We calculated the minimum direct gaps of 16 crystals that contain aluminium with PBE+SOC, using GPAW 26.7.0. The results are listed below. All structures had been relaxed beforehand with PBEsol. The column for mean atomic mass comes from the formula, not from the calculations.

| crystal | minimum direct gap (eV) | mean atomic mass (u) |
|---|---|---|
| Al2BN3 (P3m1) | 4.06 | 17.8 |
| AlN (wurtzite) | 4.19 | 20.5 |
| Al3GaO6 (R3) | 4.93 | 24.7 |
| Al2GaN3 (P3m1) | 3.08 | 27.6 |
| AlGa2BN4 (P-42m) | 2.99 | 29.2 |
| GaAlN2 (P3m1) | 2.95 | 31.2 |
| ScAlGa2N4 (P-42m) | 2.98 | 33.4 |
| YScAlN3 (Imm2) | 1.12 | 33.8 |
| Al2InN3 (P3m1) | 1.17 | 35.1 |
| AlGaInN3 (P3m1) | 2.05 | 42.3 |
| YAlInN3 (P3m1) | 1.99 | 45.5 |
| AlAs (wurtzite) | 1.66 | 51.0 |
| LaAlInN3 (P3m1) | 0.70 | 53.8 |
| AlGa2As3 (Cm) | 0.73 | 65.2 |
| AlIn2As3 (I-4m2) | 0.24 | 80.2 |
| InAlSb2 (R3m) | 0.19 | 96.3 |

The minimum direct gap ranges from 0.19 eV for InAlSb2 to 4.93 eV for Al3GaO6. Crystals with a higher mean atomic mass mostly have a smaller minimum direct gap. YAlInN3 and YScAlN3 go against this tendency. YAlInN3 has the higher mean atomic mass (45.5 u against 33.8 u), yet its minimum direct gap is larger: 1.99 eV against 1.12 eV. The 6 crystals that contain indium have a mean minimum direct gap of 1.06 eV, the others a mean of 2.87 eV.